The table holds Debye temperature, density, shear modulus and Poisson's ratio for 14 crystals of two elements. The values come from MACE-MPA-0 calculations run in MACE.

| crystal | structure | elastic Debye temperature (K) | density (g/cm³) | shear modulus (GPa) | Poisson's ratio |
|---|---|---|---|---|---|
| Ti2N | rutile | 689 | 4.93 | 113.9 | 0.267 |
| NiIr3 | Cu3Au type | 407 | 19.12 | 165.2 | 0.292 |
| LuAu | CsCl type | 212 | 14.02 | 44.7 | 0.300 |
| PtIr3 | Cu3Au type | 382 | 21.97 | 172.5 | 0.301 |
| GeB4 | R-3m | 644 | 4.02 | 67.5 | 0.321 |
| In3Ir2 | P-3m1 | 243 | 12.09 | 47.2 | 0.325 |
| MgPd | CsCl type | 296 | 6.75 | 33.9 | 0.329 |
| FePd3 | C2/m | 328 | 10.49 | 61.1 | 0.335 |
| MgS | zinc blende | 365 | 2.01 | 19.5 | 0.345 |
| YPb3 | Cu3Au type | 121 | 10.12 | 12.4 | 0.381 |
| Co2B | antifluorite | 387 | 7.53 | 44.4 | 0.402 |
| Ta3Nb | Fm-3m | 182 | 14.45 | 29.1 | 0.425 |
| Ga3Au | Amm2 | 116 | 8.94 | 7.5 | 0.428 |
| AgBi3 | Cu3Au type | 87 | 10.54 | 6.6 | 0.432 |

The tendency is clear but not strict: a higher Poisson's ratio usually means a lower shear modulus. An exception: PtIr3, with Poisson's ratio 0.301, has a shear modulus of 172.5 GPa, while Ti2N, with Poisson's ratio 0.267, has 113.9 GPa. So PtIr3 has the higher Poisson's ratio, but its shear modulus is higher. Of all entries, PtIr3 has the highest shear modulus, at 172.5 GPa, and AgBi3 the lowest, at 6.6 GPa. LuAu (Poisson's ratio 0.300) and PtIr3 (Poisson's ratio 0.301) are close in Poisson's ratio but differ clearly in shear modulus, 44.7 GPa against 172.5 GPa. The mean shear modulus is 128.3 GPa among the 3 crystals that contain iridium and 40.1 GPa among the rest.